Silicon-doped crystals that contain phosphorus compared by change in volume per atom, distance to the site's neighbours and maximum gap near the Fermi level

The table lists the change in volume per atom, distance to the site's neighbours and maximum gap near the Fermi level of 14 silicon-doped crystals that contain phosphorus, all calculated with LDA in VASP 6.6.1.

```json
[
  {"crystal": "Al3SbAsP", "crystal structure": "P3m1", "defect": "Si-doped, cell of 24 atoms", "change in volume (%)": 0.50, "mean distance to neighbours (Å)": 2.41, "max. gap near the Fermi level (eV)": 0.44},
  {"crystal": "Ga3As2P", "crystal structure": "P3m1", "defect": "Si-doped, cell of 36 atoms", "change in volume (%)": -0.32, "mean distance to neighbours (Å)": 2.35, "max. gap near the Fermi level (eV)": 0.47},
  {"crystal": "Ga6As5P", "crystal structure": "P3m1", "defect": "Si-doped, cell of 36 atoms", "change in volume (%)": 0.23, "mean distance to neighbours (Å)": 2.35, "max. gap near the Fermi level (eV)": 0.47},
  {"crystal": "InP", "crystal structure": "zinc blende", "defect": "Si-doped, cell of 32 atoms", "change in volume (%)": -1.32, "mean distance to neighbours (Å)": 2.29, "max. gap near the Fermi level (eV)": 0.61},
  {"crystal": "Al4Ga2As5P", "crystal structure": "P3m1", "defect": "Si-doped, cell of 36 atoms", "change in volume (%)": 0.06, "mean distance to neighbours (Å)": 2.40, "max. gap near the Fermi level (eV)": 0.66},
  {"crystal": "Ga5As4P", "crystal structure": "I-4", "defect": "Si-doped, cell of 30 atoms", "change in volume (%)": 0.59, "mean distance to neighbours (Å)": 2.38, "max. gap near the Fermi level (eV)": 0.70},
  {"crystal": "Al3Ga3As5P", "crystal structure": "P3m1", "defect": "Si-doped, cell of 48 atoms", "change in volume (%)": -0.13, "mean distance to neighbours (Å)": 2.37, "max. gap near the Fermi level (eV)": 0.82},
  {"crystal": "Ga4AsP3", "crystal structure": "P-4m2", "defect": "Si-doped, cell of 32 atoms", "change in volume (%)": -0.59, "mean distance to neighbours (Å)": 2.27, "max. gap near the Fermi level (eV)": 0.93},
  {"crystal": "Ga5As3P2", "crystal structure": "I-4m2", "defect": "Si-doped, cell of 30 atoms", "change in volume (%)": -0.13, "mean distance to neighbours (Å)": 2.37, "max. gap near the Fermi level (eV)": 0.95},
  {"crystal": "AlInAsP", "crystal structure": "R3m", "defect": "Si-doped, cell of 28 atoms", "change in volume (%)": -2.41, "mean distance to neighbours (Å)": 2.33, "max. gap near the Fermi level (eV)": 0.97},
  {"crystal": "AlGa2AsP2", "crystal structure": "P3m1", "defect": "Si-doped, cell of 24 atoms", "change in volume (%)": -0.40, "mean distance to neighbours (Å)": 2.32, "max. gap near the Fermi level (eV)": 0.97},
  {"crystal": "GaAlP2", "crystal structure": "P3m1", "defect": "Si-doped, cell of 36 atoms", "change in volume (%)": 0.44, "mean distance to neighbours (Å)": 2.36, "max. gap near the Fermi level (eV)": 1.04},
  {"crystal": "ZnGeP2", "crystal structure": "I-42d", "defect": "Si-doped, cell of 32 atoms", "change in volume (%)": -0.57, "mean distance to neighbours (Å)": 2.26, "max. gap near the Fermi level (eV)": 1.04},
  {"crystal": "AlGa4P5", "crystal structure": "R3m", "defect": "Si-doped, cell of 30 atoms", "change in volume (%)": 0.71, "mean distance to neighbours (Å)": 2.38, "max. gap near the Fermi level (eV)": 1.14}
]
```

The table shows a tendency for the distance to the site's neighbours to rise along with the change in volume per atom. Compare Si-doped ZnGeP2 and Si-doped AlInAsP: the change in volume per atom is -0.57 % for Si-doped ZnGeP2 and -2.41 % for Si-doped AlInAsP, while the distance to the site's neighbours is 2.26 Å and 2.33 Å. Against the tendency, the distance to the site's neighbours of Si-doped ZnGeP2 is smaller. The 7 crystals that contain aluminium have a mean distance to the site's neighbours of 2.37 Å, the others one of 2.32 Å.